### Point defects in crystals that contain silicon: maximum shift of a host atom, gap between filled and empty levels and defect formation energy

This entry collects 9 point defects in crystals that contain silicon. For each one I list the maximum shift of a host atom, gap between filled and empty levels and defect formation energy, calculated in the unnamed code at the r2SCAN+D3(BJ) level.

```
crystal	crystal structure	defect	max. shift of a host atom (Å)	gap between filled and empty levels (eV)	defect formation energy (eV)
Si3SnO8	Immm	Si vacancy (site 1 of 2), cell of 47 atoms	0.238	0.00	14.1
Si2GeN4	Imma	Si vacancy (4-fold site), cell of 55 atoms	0.248	0.00	11.2
Mg2SiO4	spinel	Mg vacancy, cell of 55 atoms	0.137	0.00	9.2
SiGe3Sn2N8	R3m	Sn vacancy (4-fold site), cell of 27 atoms	0.100	0.00	8.1
SiC	C2/m	Si vacancy (3-fold site), cell of 47 atoms	0.260	0.05	3.3
Si3SnC4	P-43m	Sn-on-Si antisite, cell of 64 atoms	0.211	1.95	2.4
ZrSiC2	R3m	Si interstitial, cell of 65 atoms	0.214	0.00	1.5
Th2SiGeO8	I-4m2	O interstitial, cell of 49 atoms	0.971	5.01	1.4
Zn2SiGeAs4	I-4	Si-on-Ge antisite, cell of 40 atoms	0.065	1.12	-0.2
```

The gap between filled and empty levels and the defect formation energy tend to move in opposite directions in this table, although a few rows break the pattern. One exception is the Si vacancy in SiC: its gap between filled and empty levels is larger than that of the Si interstitial in ZrSiC2 (0.05 eV against 0.00 eV), yet its defect formation energy is higher (3.3 eV against 1.5 eV). I get the lowest defect formation energy for the Si-on-Ge antisite in Zn2SiGeAs4 (−0.2 eV) and the highest defect formation energy for the Si vacancy in Si3SnO8 (14.1 eV). Averaged over the 3 crystals that contain carbon, the defect formation energy is 2.4 eV. For the rest it is 7.3 eV. For the record: neutral defects only, and energies relative to the pure elements for any atoms exchanged.